Crystals that contain lithium: formation energy, density and mean nearest-neighbour distance

This table holds formation energy, density and mean nearest-neighbour distance of 12 crystals that contain lithium. Each value is an r2SCAN result from VASP.

```
crystal	structure	formation energy (eV/atom)	density (g/cm³)	mean nearest-neighbour distance (Å)
Li2SnF6	P-31m	-3.01	4.31	1.987
LiTi2AlO6	Pmm2	-2.95	2.92	1.795
LiIn2F6	P321	-2.67	4.66	2.011
LiNb4O5F	P4/mmm	-2.47	5.62	2.154
LiNbSO	C2/m	-1.92	4.66	2.189
CsLiTeO4	I-4	-1.62	3.84	2.019
Li2GaInS4	I-42m	-1.17	3.21	2.343
Li2AlGaTeSe3	P1	-1.07	3.98	2.466
LiSe	P6_3/mmc	-1.03	3.69	2.581
Li2SnTe3	Cc	-0.70	4.36	2.739
Li2AlPTe	P4/mmm	-0.60	3.39	2.557
LiAg3O2	Pn-3m	-0.31	6.95	2.414
```

- 2.739 Å for Li2SnTe3 is the largest mean nearest-neighbour distance listed. The smallest is 1.795 Å, for LiTi2AlO6.
- As a rule, where the mean nearest-neighbour distance is larger, the formation energy is higher too.
- The tendency does not always hold. For LiSe, the mean nearest-neighbour distance is larger than for LiAg3O2 (2.581 Å against 2.414 Å), and still its formation energy is lower (−1.03 eV/atom against −0.31 eV/atom).
- Nearly equal mean nearest-neighbour distance (1.987 Å for Li2SnF6, 2.019 Å for CsLiTeO4) comes here with clearly different formation energy, −3.01 eV/atom against −1.62 eV/atom.